## Lattice parameter c and band gap of crystals of space group C222 that contain sulfur

VASP 6.6.1 calculations at the r2SCAN level were carried out for 8 crystals of space group C222 that contain sulfur, and the resulting lattice parameter c and band gap are tabulated below. The mean atomic mass given in the table is derived from the formula, not from the calculations.

```
crystal     mean atomic mass (u)  c (Å)  band gap (eV)
Ge2BiSb3S8                  69.7   7.76           0.00
Zr3HfS8                     59.1   7.16           0.70
Zr2HfTiS8                   55.4   7.08           0.35
ZrHfSn2S8                   63.6   7.08           1.15
ZrTi3S8                     40.9   6.93           0.00
Cd6Te4SeS                  108.0   6.39           1.00
Mg6Te4SeS                   63.9   6.26           2.72
Zn6Te4SeS                   84.5   5.94           1.58
```

The band gap is mostly smaller where the lattice parameter c is larger. This tendency is not followed by Zr3HfS8 and ZrTi3S8. Although Zr3HfS8 has the larger lattice parameter c (7.16 Å against 6.93 Å), its band gap is larger (0.70 eV against 0.00 eV). The mean band gap amounts to 1.77 eV among the 3 crystals that contain selenium and to 0.44 eV among the rest.